# Crystals that contain hafnium: calculated densities of states near the Fermi level

For 12 crystals that contain hafnium, the table gives the densities of states near the Fermi level. These values come from calculations with LDA, carried out in VASP. The structures used here were not relaxed with the same method. They had been relaxed earlier with PBEsol. The mean atomic mass comes straight from the formula and is not an outcome of the calculations.

| crystal | structure | DOS within 0.2 eV of the Fermi level (states/eV per atom) | mean atomic mass (u) |
|---|---|---|---|
| Hf2S | P6_3/mmc | 0.425 | 129.7 |
| HfTa2NbN4 | P2/m | 0.382 | 86.2 |
| Hf3MoN4 | Cmmm | 0.269 | 85.9 |
| HfRhSiP | P4/nmm | 0.404 | 85.1 |
| HfTiN | Cmmm | 0.469 | 80.1 |
| Ba2Hf2P3F3 | P-6m2 | 0.293 | 78.2 |
| ZrHfN2 | I4_1/amd | 0.300 | 74.4 |
| HfTiSi2Ge2 | C2 | 0.343 | 71.3 |
| HfRu2N3 | P-3m1 | 0.616 | 70.4 |
| HfVSiC | R3m | 0.810 | 67.4 |
| HfTiC2 | P4/mmm | 0.153 | 62.6 |
| Zr2HfTi2N5 | R-3m | 0.373 | 52.7 |

Knowing the density of states near the Fermi level of a crystal in this table tells us little about its mean atomic mass. The density of states near the Fermi level spans from 0.153 states/eV per atom for HfTiC2 up to 0.810 states/eV per atom for HfVSiC. Among the crystals, 3 contain silicon. Their mean density of states near the Fermi level is 0.519 states/eV per atom, whereas that of the others is 0.364 states/eV per atom.